**Calculated lattice parameter a, density and maximum zone-centre phonon frequency without LO shift of crystals with the rock-salt structure**

For 9 crystals with the rock-salt structure, the lattice parameter a, density and maximum zone-centre phonon frequency without LO shift were calculated with TPSS in VASP, and the results are collected in the table. The mean atomic mass follows from the formula alone and does not come from the calculations.

| crystal | mean atomic mass (u) | a (Å) | density (g/cm³) | max. phonon at Γ, no LO shift (cm⁻¹) |
|---|---|---|---|---|
| CaO | 28.04 | 4.8201 | 3.326 | 277 |
| ScN | 29.48 | 4.5125 | 4.262 | 317 |
| TiN | 30.94 | 4.2467 | 5.366 | 542 |
| CdS | 72.23 | 5.4818 | 5.825 | 139 |
| LaSb | 130.34 | 6.5327 | 6.210 | 122 |
| ZrN | 52.62 | 4.5919 | 7.219 | 496 |
| PbS | 119.63 | 5.9713 | 7.445 | 80 |
| InN | 64.41 | 4.6866 | 8.313 | 289 |
| HfN | 96.25 | 4.5266 | 13.785 | 508 |

Of the crystals in the table, HfN has the highest density at 13.785 g/cm³, and CaO has the lowest, at 3.326 g/cm³. Crystals with a higher mean atomic mass tend to have a higher density as well. One counterexample is LaSb, whose mean atomic mass of 130.34 u is higher than that of InN (64.41 u), although its density, 6.210 g/cm³, is lower than the 8.313 g/cm³ of InN. Despite heavier atoms, LaSb has the lower density, since they take up more space (34.8 Å³ per atom against 12.9 Å³ for InN). With density defined as mean atomic mass over volume per atom, the volume difference settles the comparison.